# Results for films that contain zirconium, mean nearest-neighbour distance and work function

Here are mean nearest-neighbour distance and work function for 13 films that contain zirconium. Every value was calculated with PBEsol, using VASP 6.6.1.

```
crystal           crystal structure                     film  mean nearest-neighbour distance (Å)  work function (eV)
ZrN(001)                  rock salt                   15.9 Å                                2.234                2.34
ZrTiN2(110)                  P4/mmm                    4.4 Å                                2.113                2.53
ZrHf(11-20)                 WC type                    6.3 Å                                2.976                3.20
ZrHfC2(100)                  P4/nmm                    6.6 Å                                2.168                3.22
ZrTiSi4(110)                      –   7 Å, Ti at the surface                                2.485                3.64
ZrTaSi4(110)                      –   7 Å, Ta at the surface                                2.501                3.92
Zr5Co2Ru3(110)                    –  11 Å, Co at the surface                                2.677                3.95
ZrRuN2(11-20)                  R-3m                    6.6 Å                                2.099                4.04
ZrHfIn2(010)                 P2_1/m                    6.1 Å                                2.904                4.25
Zr3Ta5Al2N5(100)                  –   8 Å, Al at the surface                                2.089                4.32
ZrSO(100)                         –    7 Å, S at the surface                                2.175                4.39
ZrSi(110)                         –  10 Å, Si at the surface                                2.668                4.41
ZrSiS(100)                   P4/nmm                    3.5 Å                                2.419                4.69
```

There's no obvious connection between mean nearest-neighbour distance and work function in these numbers. For Zr3Ta5Al2N5(100) the mean nearest-neighbour distance is 2.089 Å, the smallest in the set, whereas ZrHf(11-20) reaches 2.976 Å, the largest. Between ZrTiN2(110) and ZrRuN2(11-20) there is little difference in mean nearest-neighbour distance (2.113 Å vs. 2.099 Å), but a clear one in work function (2.53 eV vs. 4.04 eV).